# Band gap, lattice parameter c and lattice parameter b across crystals of space group P1 that contain sulfur

Here you will find 15 crystals of space group P1 that contain sulfur, each with its band gap, lattice parameter c and lattice parameter b as calculated in the unnamed code at the HSE06 level.

| crystal | band gap (eV) | c (Å) | b (Å) |
|---|---|---|---|
| AlGaCu2SeS3 | 2.38 | 6.54 | 5.43 |
| ScAlCu2SeS3 | 2.72 | 6.72 | 5.49 |
| AlInCu2SeS3 | 1.93 | 6.71 | 5.51 |
| AlTlCu2SeS3 | 1.18 | 6.77 | 5.55 |
| GaAg2BSeS3 | 2.55 | 6.26 | 5.76 |
| GaAg2BSe3S | 2.11 | 6.44 | 5.88 |
| Ga2CuAgTe2SeS | 1.29 | 7.08 | 6.04 |
| ZnGa2CdCu2S6 | 1.65 | 6.69 | 6.66 |
| Zn2HgS3 | 1.64 | 9.68 | 6.88 |
| InCuSeS | 0.41 | 8.07 | 6.97 |
| In4Cu4TeSe3S4 | 0.55 | 8.13 | 7.04 |
| In2Cu2TeSeS2 | 0.46 | 8.23 | 7.10 |
| In4Cu4Te3SeS4 | 0.23 | 8.28 | 7.17 |
| InCuTeS | 0.47 | 8.35 | 7.23 |
| Li2SeC2SN2 | 5.36 | 8.67 | 8.58 |

- A larger lattice parameter b tends to come with a larger lattice parameter c in this table.
- It does not hold for GaAg2BSe3S and ScAlCu2SeS3. Here the crystal with the larger lattice parameter b, GaAg2BSe3S (5.88 Å against 5.49 Å), is also the one whose lattice parameter c is smaller (6.44 Å against 6.72 Å).
- In the series AlGaCu2SeS3 5.43 Å, AlInCu2SeS3 5.51 Å, AlTlCu2SeS3 5.55 Å, only one element changes, moving down its group, and the lattice parameter b goes up at every step.
- Averaged over the 4 crystals that contain aluminium, the lattice parameter b is 5.50 Å. For the rest it is 6.85 Å.